**Computed defect formation energy and maximum gap near the Fermi level of point defects in crystals that contain titanium**

The table lists defect formation energy and maximum gap near the Fermi level for 8 point defects in crystals that contain titanium. All values were calculated with PBEsol in Quantum ESPRESSO.

<table>
<tr><th>crystal</th><th>crystal structure</th><th>defect</th><th>defect formation energy (eV)</th><th>max. gap near the Fermi level (eV)</th></tr>
<tr><td>TiSnPb2O6</td><td>I4mm</td><td>Sn interstitial, cell of 31 atoms</td><td>7.058</td><td>0.2</td></tr>
<tr><td>Ti4Pt4SiGe3</td><td>Amm2</td><td>Ti vacancy (site 1 of 3), cell of 23 atoms</td><td>4.456</td><td>0.4</td></tr>
<tr><td>BaSrTi2O6</td><td>R3m</td><td>O vacancy (5-fold site), cell of 29 atoms</td><td>5.254</td><td>2.0</td></tr>
<tr><td>Ba2HfTiO6</td><td>Amm2</td><td>Ba interstitial, cell of 31 atoms</td><td>9.780</td><td>2.2</td></tr>
<tr><td>NaTi2BiO6</td><td>R3</td><td>Bi-on-Na antisite, cell of 40 atoms</td><td>3.635</td><td>2.5</td></tr>
<tr><td>ZrHf2TiO8</td><td>Cmmm</td><td>Zr-on-Hf antisite, cell of 24 atoms</td><td>0.433</td><td>2.6</td></tr>
<tr><td>TiO2</td><td>P6_3/mmc</td><td>O vacancy (site 2 of 2), cell of 35 atoms</td><td>1.635</td><td>2.7</td></tr>
<tr><td>Zr2HfTiO8</td><td>I-4</td><td>Hf-on-Zr antisite (8-fold site), cell of 24 atoms</td><td>−0.333</td><td>3.4</td></tr>
</table>

As a tendency, a larger maximum gap near the Fermi level goes with a lower defect formation energy. The Ba interstitial in Ba2HfTiO6 and the Ti vacancy in Ti4Pt4SiGe3 go against the tendency. The maximum gap near the Fermi level is larger for the Ba interstitial in Ba2HfTiO6, at 2.2 eV against 0.4 eV. Its defect formation energy is still higher, at 9.780 eV against 4.456 eV. For the 3 crystals that contain hafnium, the mean maximum gap near the Fermi level is 2.7 eV. For the rest it is 1.6 eV.